**Computed formation energy, maximum zone-centre phonon frequency without LO shift, mean nearest-neighbour distance and minimum optical phonon frequency for crystals that contain nitrogen**

We calculated the formation energy, maximum zone-centre phonon frequency without LO shift, mean nearest-neighbour distance and minimum optical phonon frequency of 11 crystals that contain nitrogen with PET-OMAD-S+D3(BJ), using UPET 0.3.1, and collected the results in the table below.

| crystal | formation energy (eV/atom) | max. phonon at Γ, no LO shift (cm⁻¹) | mean nearest-neighbour distance (Å) | min. optical phonon at Γ (cm⁻¹) |
|---|---|---|---|---|
| ScAl3B4N8 (Pm) | −1.1507 | 1332.67 | 1.64 | 157.54 |
| ScAl2GaN4 (R3m) | −1.3310 | 776.59 | 2.07 | 139.75 |
| LuInN2 (I4_1/amd) | −0.8525 | 519.36 | 2.28 | 135.23 |
| Ti3Si3N8 (P-6) | −1.2948 | 966.10 | 1.78 | 111.56 |
| GaIn2N3 (Imm2) | −0.2436 | 626.29 | 2.01 | 100.00 |
| Sc3In2N5 (R-3m) | −1.3039 | 647.76 | 2.24 | 98.08 |
| Sn3N4 (I-43d) | 0.1011 | 703.10 | 2.05 | 68.82 |
| Y2Al2In3N7 (R3m) | −0.8334 | 652.05 | 2.24 | 60.99 |
| AlGaIn4N6 (P3m1) | −0.3386 | 754.66 | 2.02 | 48.07 |
| YScGaN3 (Imm2) | −1.3964 | 596.06 | 2.17 | −147.95 |
| AlGa2B3N6 (P-6) | −0.7238 | 1358.50 | 1.55 | −194.94 |

The range of mean nearest-neighbour distance runs from 1.55 Å for AlGa2B3N6 up to 2.28 Å for LuInN2. Ordering the crystals by rising mean nearest-neighbour distance puts them roughly in order of falling maximum zone-centre phonon frequency without LO shift. Compare ScAl2GaN4 and GaIn2N3. The mean nearest-neighbour distance is 2.07 Å for ScAl2GaN4 and 2.01 Å for GaIn2N3, so ScAl2GaN4 has the larger mean nearest-neighbour distance. Still, its maximum zone-centre phonon frequency without LO shift of 776.59 cm⁻¹ is higher than the 626.29 cm⁻¹ of GaIn2N3. If a frequency below is negative, it is imaginary. In that case the structure is not stable in the form shown.